# Computed minimum direct gap, formation energy and volume per atom for a set of crystals that contain gallium

The following table collects minimum direct gap, formation energy and volume per atom for 10 crystals that contain gallium. These are calculated values, obtained with r2SCAN using GPAW 26.7.0. The mean atomic mass follows from the formula alone, so it is not among the calculated results.

```
crystal,mean atomic mass (u),minimum direct gap (eV),formation energy (eV/atom),volume per atom (Å³)
Cs2AlGaS4 (C2),61,3.8,-1.4228,31.40
ZnAlGaS4 (I-4),41,3.5,-1.0673,20.92
GaN (zinc blende),42,2.1,-0.6054,11.70
GaAl3As4 (P-43m),56,1.7,-0.5886,22.94
AlGa4As5 (Cm),68,1.3,-0.4922,22.91
AgGaS2 (P-4m2),60,1.1,-0.6127,21.61
AlGaIn2As4 (P-4m2),78,0.7,-0.4535,25.49
Al3GaSb2As2 (Pm),68,0.7,-0.3886,25.94
Ga5InAs6 (P3m1),76,0.5,-0.4295,23.77
AlGaSe2 (I4/mcm),64,0.4,-0.6826,23.65
```

The volume per atom ranges from 11.70 Å³ for GaN to 31.40 Å³ for Cs2AlGaS4. Crystals with a higher mean atomic mass tend to have a larger volume per atom as well. An exception is Ga5InAs6. Its mean atomic mass (76 u) is higher than that of Cs2AlGaS4 (61 u), while its volume per atom (23.77 Å³) is smaller than that of Cs2AlGaS4 (31.40 Å³).